## Density and mean nearest-neighbour distance of crystals that contain nitrogen

This brief covers 14 crystals that contain nitrogen. Their density and mean nearest-neighbour distance were calculated with PBEsol, run in VASP. The mean atomic mass is fixed by the formula and does not depend on the calculations.

| crystal | density (g/cm³) | mean nearest-neighbour distance (Å) | mean atomic mass (u) |
|---|---|---|---|
| Ta4CN2 (I-4m2) | 15.34 | 2.1671 | 109 |
| ZrHf2TiN4 (P2/m) | 10.40 | 2.2129 | 69 |
| TlAu3IN (P3m1) | 9.83 | 2.3744 | 156 |
| Nb4VC2N3 (P-6m2) | 7.75 | 2.1803 | 49 |
| ZnSnN2 (P-6m2) | 6.88 | 2.0961 | 53 |
| Hf3Si3N8 (Pm) | 6.63 | 1.8204 | 52 |
| Si2Ge3SnN8 (R-3m) | 5.98 | 1.8744 | 36 |
| Al3Ga3Sb2N4 (Cm) | 5.44 | 2.0614 | 49 |
| Y3Si6N11 (P4bm) | 4.13 | 1.8124 | 29 |
| Ti3Si3N8 (Pm) | 3.41 | 1.7860 | 24 |
| ScBN2 (P-6m2) | 3.37 | 1.9155 | 21 |
| Al2BN3 (P3m1) | 3.29 | 1.7198 | 18 |
| ScAlN2 (Cmmm) | 3.25 | 1.9394 | 25 |
| Al5GaP3N3 (Cm) | 3.17 | 2.0557 | 28 |

Values of mean nearest-neighbour distance range from 1.7198 Å for Al2BN3 to 2.3744 Å for TlAu3IN. The mean nearest-neighbour distance and the mean atomic mass broadly move together: crystals with a larger mean nearest-neighbour distance generally have a higher mean atomic mass.

Al5GaP3N3 and Hf3Si3N8 run against this: Al5GaP3N3 has the larger mean nearest-neighbour distance (2.0557 Å against 1.8204 Å), yet its mean atomic mass is lower, 28 u against 52 u. Another exception is ScBN2. Although it has a larger mean nearest-neighbour distance than Y3Si6N11 (1.9155 Å compared with 1.8124 Å), its mean atomic mass of 21 u is lower than the 29 u found for Y3Si6N11. Ta4CN2 (2.1671 Å) and Nb4VC2N3 (2.1803 Å) differ little in mean nearest-neighbour distance. Their mean atomic mass, however, is 109 u and 49 u respectively.